The following table contains calculated density of states near the Fermi level, distance to the site's neighbours and change in volume per atom for 7 point defects in crystals that contain niobium. All calculations used LDA and were run in Quantum ESPRESSO.

\begin{tabular}{lrrrrr}
\hline
crystal & crystal structure & defect & DOS within 0.4 eV of the Fermi level (states/eV per atom) & mean distance to neighbours (Å) & change in volume (\%) \\
\hline
Nb & bcc & 12.5\% Mn & 1.1 & 2.76 & -5.277 \\
Nb5C2N3 & P-6m2 & 20\% Ti & 0.5 & 2.17 & -1.700 \\
TiNbCN & P3m1 & W-doped, cell of 36 atoms & 0.3 & 2.12 & 0.088 \\
Nb3MoN4 & P-6m2 & 25\% C & 0.3 & 2.16 & 1.033 \\
Nb2W2Mo & I4/mmm & 25\% Hf & 0.6 & 2.79 & 1.249 \\
BaNbO3 & P6\_3/mmc & Cs-doped, cell of 30 atoms & 0.2 & 2.95 & 1.409 \\
TiNbPb2O6 & P4/mmm & Bi-doped, cell of 40 atoms & 0.2 & 2.20 & 5.230 \\
\hline
\end{tabular}

The change in volume per atom and the density of states near the Fermi level are inversely correlated in this set: a larger change in volume per atom is mostly accompanied by a lower density of states near the Fermi level. Nb2W2Mo with 25% Hf and W-doped TiNbCN depart from this trend: Nb2W2Mo with 25% Hf has the larger change in volume per atom (1.249 % against 0.088 %), yet its density of states near the Fermi level is higher (0.6 states/eV per atom against 0.3 states/eV per atom).